In the table, 7 crystals of space group Pmm2 are given with their Young's modulus, Poisson's ratio and bulk modulus, which were obtained from PBEsol calculations in the unnamed code. Calculations of this kind do not show whether all of these crystals can be made. Some of them exist only on paper.

```json
[
  {"crystal": "Ta2SiGe", "Young's modulus (GPa)": 151, "Poisson's ratio": 0.3656, "bulk modulus (GPa)": 187},
  {"crystal": "HfTi2WO8", "Young's modulus (GPa)": 90, "Poisson's ratio": 0.3638, "bulk modulus (GPa)": 111},
  {"crystal": "Ti2TaMoSi4", "Young's modulus (GPa)": 146, "Poisson's ratio": 0.3584, "bulk modulus (GPa)": 172},
  {"crystal": "PtRuW2", "Young's modulus (GPa)": 429, "Poisson's ratio": 0.2820, "bulk modulus (GPa)": 328},
  {"crystal": "Al4SbAsP2", "Young's modulus (GPa)": 99, "Poisson's ratio": 0.2731, "bulk modulus (GPa)": 73},
  {"crystal": "Si5Sn3", "Young's modulus (GPa)": 93, "Poisson's ratio": 0.2703, "bulk modulus (GPa)": 67},
  {"crystal": "Si5Ge3", "Young's modulus (GPa)": 141, "Poisson's ratio": 0.2219, "bulk modulus (GPa)": 84}
]
```

Crystals with a higher bulk modulus tend to have a higher Young's modulus as well. An exception is found for HfTi2WO8 and Al4SbAsP2: the bulk modulus of HfTi2WO8 is higher (111 GPa against 73 GPa), yet its Young's modulus is lower (90 GPa against 99 GPa).